This data set holds 6 crystals of space group P4/nmm with their minimum optical phonon frequency, elastic constant C11 and Debye temperature, all calculated with PBE using the unnamed code.

| crystal | min. optical phonon at Γ (cm⁻¹) | C11 (GPa) | elastic Debye temperature (K) |
|---|---|---|---|
| CaClF | 122.93 | 95.7 | 350.85 |
| ZrHfN2 | 112.65 | 452.4 | 556.31 |
| ScInN2 | 111.59 | 347.9 | 601.42 |
| WSiAs | 110.99 | 226.8 | 371.83 |
| SrClF | 98.37 | 81.7 | 294.90 |
| BaClF | 75.84 | 67.9 | 232.92 |

Of all entries, CaClF had the highest minimum optical phonon frequency, at 122.93 cm⁻¹, and BaClF the lowest, at 75.84 cm⁻¹. In most pairs of crystals, the one with the higher minimum optical phonon frequency also had the higher elastic constant C11.

Not every pair followed it. CaClF had a higher minimum optical phonon frequency than ScInN2 (122.93 cm⁻¹ against 111.59 cm⁻¹), but an elastic constant C11 of 95.7 GPa, which was lower than the 347.9 GPa of ScInN2. ZrHfN2 and WSiAs had nearly the same minimum optical phonon frequency (112.65 cm⁻¹ and 110.99 cm⁻¹) but clearly different elastic constants C11 (452.4 GPa and 226.8 GPa).